### Point defects in crystals that contain sulfur: maximum shift of a host atom, outward shift of the neighbours and defect formation energy

Calculations with PET-MAD-S 1.6, performed in UPET, provide the maximum shift of a host atom, outward shift of the neighbours and defect formation energy of the 15 point defects in crystals that contain sulfur gathered in the following table.

```
crystal     crystal structure                                                      defect  max. shift of a host atom (Å)  mean outward shift of neighbours (Å)  defect formation energy (eV)
Hf2Te3S3                    –           Te vacancy (next to 1 S), sheet, cell of 31 atoms                            0.8                                -0.778                        -0.169
Pt3Se5S                     –  Pt vacancy (next to 2 S and 4 Se), sheet, cell of 26 atoms                            2.3                                -0.318                         3.514
Lu2CdS4                spinel                                 S vacancy, cell of 27 atoms                            1.2                                -0.257                         3.853
HfTiS4                     Pc                         Ti-on-Hf antisite, cell of 24 atoms                            0.1                                -0.060                         1.169
NiS                  P4_2/mmc                                 S vacancy, cell of 31 atoms                            0.1                                -0.022                         3.646
Cd2TeS                   P3m1         Cd vacancy (next to 3 S and 1 Te), cell of 35 atoms                            0.3                                -0.015                         2.617
Na2Cd3S4                P-43m                  Na vacancy (site 1 of 2), cell of 35 atoms                            0.1                                 0.006                         2.158
TaMoS4                      –                  Ta-on-Mo antisite, sheet, cell of 36 atoms                            0.0                                 0.028                        -0.595
CuS                  P6_3/mmc                  Cu vacancy (4-fold site), cell of 35 atoms                            0.1                                 0.038                         1.009
NbPS                     Immm                           S-on-P antisite, cell of 30 atoms                            0.2                                 0.047                         0.064
Zn2Cd2SeS3               P3m1           Cd-on-Zn antisite (next to 4 S), cell of 32 atoms                            0.2                                 0.139                         0.226
ZrSnSe2S2                  Cc        Se vacancy (next to 2 Sn and 1 Zr), cell of 23 atoms                            0.4                                 0.175                         1.398
CuAsS                    Pnma                          Cu-on-S antisite, cell of 24 atoms                            0.4                                 0.177                         2.704
Be2Cd2TeS3               P3m1           Cd-on-Be antisite (site 1 of 2), cell of 32 atoms                            0.3                                 0.247                         0.186
HfTeS                       –                         Te vacancy, sheet, cell of 35 atoms                            0.4                                 0.351                         1.904
```

At one end of the range stands the Te vacancy in HfTeS, with an outward shift of the neighbours of 0.351 Å, and at the other the Te vacancy in Hf2Te3S3, with -0.778 Å. The outward shift of the neighbours does not follow the defect formation energy in any recognizable way across these crystals.